Listed below are the maximum atomic spin moment, distance to the site's neighbours and density of states near the Fermi level of 14 point defects in crystals that contain nickel, as calculated with PBE using VASP.

```
crystal     crystal structure                                            defect  max. spin moment of an atom (μB)  mean distance to neighbours (Å)  DOS within 0.4 eV of the Fermi level (states/eV per atom)
Ni4CuAgSn2               R-3m                                          6.25% Mn                             3.439                           2.8565                                                        0.6
Ti4Al11Ni                P4mm                                          9.09% Si                             0.000                           2.7890                                                        0.5
MnNiSb           half-Heusler                        Au-doped, cell of 24 atoms                             3.792                           2.7174                                                        0.3
Co2Ni2SiGe                 Pm                                          12.5% Au                             0.486                           2.6851                                                        0.8
Co2NiIr                  P3m1                                          11.1% Li                             1.744                           2.6053                                                        1.2
Zn2Al3Ni5              P4/mmm                                            20% Fe                             2.428                           2.5891                                                        0.6
FeNi4Ru3                 R-3m                                          6.25% Co                             2.601                           2.5792                                                        1.4
FeCoNi                   I4mm                        Ga-doped, cell of 27 atoms                             2.598                           2.5522                                                        1.1
Mn3Ni8Pt               P4/mmm                                          6.25% Co                             3.362                           2.5337                                                        1.0
Al2CoNi                P4/mmm                                          12.5% Fe                             0.733                           2.4860                                                        0.5
Fe3Co2Ni               P4/mmm   16.7% Cu, −3% biaxial strain in the (001) plane                             2.760                           2.4845                                                        0.9
MnNiGe               P6_3/mmc  8.33% Al, −2% biaxial strain in the (0001) plane                             2.767                           2.3209                                                        0.7
FeNiB2                   Amm2                        Co-doped, cell of 24 atoms                             1.078                           2.1125                                                        0.5
NiAgO2                   R-3m                                            25% Ge                             1.033                           1.9392                                                        0.3
```

No clear relation between the density of states near the Fermi level and the maximum atomic spin moment is apparent in this table.